# Calculated electron affinity, ionisation energy and band gap of films that contain oxygen

The table below lists the electron affinity, ionisation energy and band gap of 17 films that contain oxygen, calculated with LDA in VASP 6.6.1. The calculations start from structures previously relaxed with PBEsol.

| crystal | crystal structure | film | electron affinity (eV) | ionisation energy (eV) | band gap (eV) |
|---|---|---|---|---|---|
| AlPO4(001) | P2_1 | 13.4 Å | 3.61 | 8.1 | 4.537 |
| HfSnO4(100) | Cmmm | 13.6 Å | 6.43 | 7.8 | 1.406 |
| HfSiO4(010) | Cmmm | 13.0 Å | 6.12 | 7.5 | 1.425 |
| LiBiO3(11-20) | R-3c | 8.1 Å | 7.25 | 7.5 | 0.230 |
| SiGeO4(100) | Pmn2_1 | 8.3 Å | 6.16 | 7.2 | 1.037 |
| MgSnO3(11-20) | R-3 | 7.9 Å | 5.76 | 7.1 | 1.333 |
| LiTaO3(11-20) | R3c | 10.3 Å | 3.64 | 7.1 | 3.441 |
| AlNO4(100) | P2_1 | 11.6 Å | 5.29 | 7.1 | 1.784 |
| TaVO5(010) | P2_1/m | 7.4 Å | 5.30 | 6.9 | 1.631 |
| LiAlO2(001) | P4_12_12 | 14.1 Å | 2.78 | 6.7 | 3.866 |
| TiO2(001) | I4_1/amd | 9.6 Å | 5.19 | 6.6 | 1.366 |
| Li2SnO3(100) | Cmc2_1 | 5.0 Å | 4.09 | 6.5 | 2.425 |
| LiGaO2(001) | I4_1/amd | 10.7 Å | 4.40 | 5.9 | 1.514 |
| IrWO4(100) | P-42_1m | 9.2 Å | 5.46 | 5.7 | 0.220 |
| HfO2(001) | rutile | 8.0 Å | 2.42 | 5.6 | 3.127 |
| HfTiO4(001) | P2_1 | 15.1 Å | 2.29 | 4.8 | 2.485 |
| SrO(110) | rock salt | 9.1 Å | 1.73 | 3.4 | 1.653 |

Values of the ionisation energy extend from 8.1 eV in the case of AlPO4(001) to 3.4 eV in the case of SrO(110). Across the table, the electron affinity is usually larger where the ionisation energy is higher. The tendency does not hold for AlPO4(001) and IrWO4(100): AlPO4(001) has the higher ionisation energy of the two, 8.1 eV against 5.7 eV, but its electron affinity, 3.61 eV, is smaller than that of IrWO4(100), 5.46 eV. Although the ionisation energy of IrWO4(100) (5.7 eV) is close to that of HfO2(001) (5.6 eV), the two crystals differ markedly in electron affinity, with 5.46 eV and 2.42 eV.